# Table of densities of states near the Fermi level for crystals of three elements

We look at 8 crystals of three elements in this table. The densities of states near the Fermi level were calculated with LAK, using VASP 6.6.1. Before these calculations, the structures had been relaxed with r2SCAN+rVV10. The mean atomic mass is listed for comparison. It is worked out from the formula alone.

```
crystal            DOS within 0.2 eV of the Fermi level (states/eV per atom)  mean atomic mass (u)
ZnSnN2 (P-6m2)                                                         0.216                    53
In2Ge2Te5 (P-3m1)                                                      0.215                   113
PtTeO (P3m1)                                                           0.063                   113
In2Ge2S5 (P-3m1)                                                       0.172                    59
NbWTe4 (Cm)                                                            0.443                   131
SiSnTe (P4/nmm)                                                        0.367                    91
CoPS3 (C2/m)                                                           0.532                    37
AlP2N3 (Fmm2)                                                          0.139                    22
```

Of all crystals here, CoPS3 has the highest density of states near the Fermi level: 0.532 states/eV per atom. PtTeO has the lowest density of states near the Fermi level: 0.063 states/eV per atom. Sort the crystals by the density of states near the Fermi level, and the mean atomic mass shows no clear pattern. Compare ZnSnN2 with In2Ge2Te5. The density of states near the Fermi level is almost equal (0.216 states/eV per atom and 0.215 states/eV per atom). The mean atomic mass is not: 53 u for ZnSnN2, 113 u for In2Ge2Te5.